**Crystals that contain oxygen: densities of states near the Fermi level**

Here we look at 17 crystals that contain oxygen. The table shows their densities of states near the Fermi level. We calculated these values with PBEsol, using Quantum ESPRESSO 7.5. Note the mean atomic mass in the table. It depends only on the formula and is not a calculation result.

```
crystal       structure  mean atomic mass (u)  DOS within 0.2 eV of the Fermi level (states/eV per atom)
RuBiO3             P4mm                  71.6                                                       0.49
AgPt2BiO4        I4/mmm                  96.4                                                       0.98
HfNbO4            I-4m2                  55.9                                                       0.71
MgCo3O4            P3m1                  33.1                                                       0.97
LiCuO4             Amm2                  22.4                                                       0.65
Cd2Co3O5          I-4m2                  48.2                                                       0.64
CaAg2SiO4         I-42m                  43.5                                                       0.03
Tl2CO              P3m1                 109.2                                                       0.21
Mg3Cu2O5           R-3m                  28.0                                                       0.71
Sr2MgPdO4        P4/mmm                  46.2                                                       0.43
GaAgO2             R-3m                  52.4                                                       0.09
SrMn2O3            Cmmm                  40.9                                                       0.37
Sr2Ti2Sb2OF2     I4/mmm                  63.2                                                       0.40
CdGeAs4O2         P-6m2                  64.6                                                       0.39
AlAuHgO4            R3m                  69.8                                                       0.31
KLaHfNbO6         F-43m                  54.5                                                       0.25
TiAlBi2O6        P4/mmm                  58.9                                                       0.31
```

Next, compare the mean atomic mass with the density of states near the Fermi level. In this table, the two show no clear relation.